**Bulk modulus and estimated Vickers hardness for a set of crystals of three elements**

The following table presents calculated values of the bulk modulus and estimated Vickers hardness for 7 crystals of three elements. The calculations were performed in SIESTA with vdW-DF-cx.

| crystal | bulk modulus (GPa) | estimated Vickers hardness (GPa) |
|---|---|---|
| GaAlN2 (P3m1) | 188.87 | 17 |
| AlGa2As3 (I-4m2) | 66.81 | 6 |
| In2AsP (P-4m2) | 58.91 | 4 |
| AlGa2Sb3 (I-4m2) | 51.11 | 4 |
| In2SbP (P-4m2) | 50.23 | 3 |
| InB3N4 (P-43m) | 267.98 | 23 |
| Al2SbAs (P-4m2) | 59.17 | 5 |

On the whole, the estimated Vickers hardness is higher where the bulk modulus is higher. The highest estimated Vickers hardness in the table belongs to InB3N4, at 23 GPa, while the lowest is that of In2SbP, at 3 GPa.